A look at mean nearest-neighbour distances across crystals of two elements

We calculated mean nearest-neighbour distances for 9 crystals of two elements with Tersoff, using LAMMPS, and put the results in the table below. The mean atomic mass follows directly from the chemical formula, so no calculation was needed for it.

| crystal | structure | mean atomic mass (u) | mean nearest-neighbour distance (Å) |
|---|---|---|---|
| SiGe9 | Imm2 | 68 | 2.4297 |
| SiGe4 | Imma | 64 | 2.4220 |
| SiGe7 | Cmm2 | 67 | 2.4193 |
| SiGe | C2/m | 50 | 2.3788 |
| GaAs | Pa-3 | 72 | 2.3696 |
| Si11Ge | P-4m2 | 32 | 2.3569 |
| Si15Ge | Amm2 | 31 | 2.3544 |
| Si3Ge | Cc | 39 | 2.3382 |
| Si5C | P-6m2 | 25 | 2.1185 |

SiGe9 has the largest mean nearest-neighbour distance here, 2.4297 Å. At the other end is Si5C, with 2.1185 Å. Roughly speaking, crystals with a larger mean nearest-neighbour distance tend to have a higher mean atomic mass too. One exception is SiGe4 against GaAs: SiGe4 has the larger mean nearest-neighbour distance (2.4220 Å versus 2.3696 Å), but its mean atomic mass is lower, 64 u versus 72 u. The mean nearest-neighbour distance of SiGe is 2.3788 Å, that of GaAs is 2.3696 Å, so hardly any difference. Their mean atomic mass, though, is 50 u versus 72 u.